Using WC as implemented in Quantum ESPRESSO, we computed the minimum direct gaps of 14 crystals that contain boron. The table below summarizes these values. The calculations start from structures that had already been relaxed with PBEsol. The mean atomic mass in the table is not a calculated result, but follows directly from the chemical formula.

| crystal | mean atomic mass (u) | minimum direct gap (eV) |
|---|---|---|
| GaBSbP (P3m1) | 58.3 | 0.8 |
| AlB3N4 (Pm) | 14.4 | 3.6 |
| Al4B2As5P (Cm) | 44.6 | 0.2 |
| Al2B3P5 (Cm) | 24.1 | 0.6 |
| BN (wurtzite) | 12.4 | 8.2 |
| Al2BN3 (Immm) | 17.8 | 3.6 |
| Al2BSbP2 (P3m1) | 41.4 | 1.4 |
| GaBN2 (P3m1) | 27.1 | 3.3 |
| GaBP2 (R3m) | 35.6 | 1.2 |
| LiGeBSe4 (I-4) | 58.0 | 2.1 |
| NaBF4 (Cmcm) | 18.3 | 8.4 |
| Na2BH4ClO4 (P4/nmm) | 13.4 | 4.7 |
| Be3B2O6 (P4_2/mnm) | 13.2 | 7.9 |
| B3BiO6 (C2) | 33.7 | 4.3 |

Of all the entries, NaBF4 reaches the largest minimum direct gap, 8.4 eV, whereas Al4B2As5P shows the smallest, 0.2 eV. The minimum direct gap and the mean atomic mass largely run against each other, so a larger minimum direct gap mostly comes with a lower mean atomic mass. The trend does not hold for LiGeBSe4 and Al2B3P5. Although the minimum direct gap of LiGeBSe4, 2.1 eV, is larger than that of Al2B3P5, 0.6 eV, its mean atomic mass is higher, at 58.0 u against 24.1 u. Another case that runs against the trend involves NaBF4 and Na2BH4ClO4. Although the minimum direct gap of NaBF4 is larger (8.4 eV versus 4.7 eV), its mean atomic mass (18.3 u) is higher than that of Na2BH4ClO4 (13.4 u). Of the entries, 5 crystals contain phosphorus, and their mean minimum direct gap is 0.8 eV, whereas the remaining crystals average 5.1 eV.